Listed are 11 films with (11-20) faces that contain phosphorus with their mean nearest-neighbour distance and surface energy, each calculated with MACE-MPA-0+D3(BJ) in MACE.

```
crystal,crystal structure,film,mean nearest-neighbour distance (Å),surface energy (J/m²)
MgZnPI(11-20),P3m1,8.5 Å,2.41,0.43
In5Sb2AsP2(11-20),R3m,4.4 Å,2.60,0.54
In5As3P2(11-20),R3m,6.4 Å,2.58,0.71
In2AsP(11-20),R3m,6.4 Å,2.55,0.72
In4AsP3(11-20),R3m,10.5 Å,2.54,0.74
In2PN(11-20),P3m1,5.8 Å,2.23,0.82
GaBP2(11-20),R3m,5.2 Å,2.02,0.84
Al3As2P(11-20),P3m1,4.0 Å,2.36,0.88
Al5As3P2(11-20),R3m,4.0 Å,2.36,0.89
AlInP2(11-20),R3m,6.1 Å,2.38,0.91
Al2GaAsP2(11-20),P3m1,3.9 Å,2.33,0.92
```

As a tendency, crystals whose surface energy is higher have a smaller mean nearest-neighbour distance. A counterexample is AlInP2(11-20), whose surface energy of 0.91 J/m² is higher than the 0.82 J/m² of In2PN(11-20), while its mean nearest-neighbour distance, 2.38 Å, is larger than the 2.23 Å found for In2PN(11-20). In5As3P2(11-20) likewise departs from the trend. With a higher surface energy than MgZnPI(11-20) (0.71 J/m² against 0.43 J/m²), it has a mean nearest-neighbour distance that is larger, 2.58 Å against 2.41 Å. The mean nearest-neighbour distance ranges from 2.02 Å for GaBP2(11-20) to 2.60 Å for In5Sb2AsP2(11-20).